For 15 crystals that contain terbium, the volume per atom and net spin moment per atom outside the frozen 4f shells listed here were calculated with PBE+U, using VASP.

| crystal | structure | volume per atom (Å³) | net moment per atom, without frozen 4f (μB) |
|---|---|---|---|
| Gd2TbPd | Pnma | 28.7 | 3.8 |
| NdEuTbO4 | Pnma | 15.5 | 1.0 |
| TbMnO3 | Pnma | 11.8 | 0.8 |
| TbCr3PbO7 | Cmm2 | 14.3 | 0.8 |
| CaTbMn2O6 | Pmn2_1 | 11.2 | 0.7 |
| Tb2Mn2O7 | Fd-3m | 11.6 | 0.5 |
| KTbCo2F8 | I422 | 14.7 | 0.5 |
| NdTbCo2O6 | Pmc2_1 | 11.3 | 0.4 |
| Tb2MnSbO7 | Imma | 12.6 | 0.4 |
| Tb2VFeO6 | P2_1/c | 11.7 | 0.3 |
| Ca3TbNiO6 | R-3c | 12.8 | 0.1 |
| Ba2Tb2Cr4O11 | Cmmm | 12.7 | 0.0 |
| Eu2Tb3Si3B | P6_3/mcm | 24.1 | 0.0 |
| EuTb2Cr2O7 | C2/m | 12.5 | 0.0 |
| Eu2Tb3In3 | P6_3/mcm | 31.1 | 0.0 |

No clear connection between the net spin moment per atom outside the frozen 4f shells and the volume per atom appears in these data.